# Defect formation energy and maximum shift of a host atom for a set of point defects in crystals that contain niobium

Below are defect formation energy and maximum shift of a host atom of 11 point defects in crystals that contain niobium. They come from PET-OMat-S calculations run in UPET 0.3.1.

```
crystal	crystal structure	defect	defect formation energy (eV)	max. shift of a host atom (Å)
HfNbCrN3	P3m1	Cr vacancy, cell of 23 atoms	-0.114	0.1
TiTa2NbCo8	P3m1	Nb-on-Ta antisite (next to 12 Co, 1 Nb and 3 Ti), cell of 36 atoms	0.220	0.0
TiNbSi4	Amm2	Si vacancy (site 2 of 4), cell of 29 atoms	0.304	0.2
Nb2CN	Pmm2	H interstitial, cell of 33 atoms	0.455	0.1
TaNbN2	Pmma	Nb vacancy, cell of 31 atoms	1.113	0.1
TaNbC2	P-6m2	C vacancy (next to 2 Nb and 3 Ta), cell of 47 atoms	1.597	0.1
NbSiC2	P6_3mc	Si-on-C antisite (next to 1 Nb and 3 Si), cell of 32 atoms	1.685	0.7
Nb2FePtSn2	I-42d	Nb vacancy, cell of 23 atoms	2.286	0.3
Ta3NbC4	Pm-3m	Nb vacancy, cell of 31 atoms	3.517	0.1
TaNb2C3	P2/m	Ta vacancy, cell of 23 atoms	4.275	0.1
TaNbC	P3m1	Ta vacancy, cell of 26 atoms	4.302	0.1
```

The highest defect formation energy belongs to the Ta vacancy in TaNbC. The lowest belongs to the Cr vacancy in HfNbCrN3. Between the maximum shift of a host atom and the defect formation energy, this table shows no clear connection. The defects are neutral. Their energies are for atoms exchanged with the pure elements.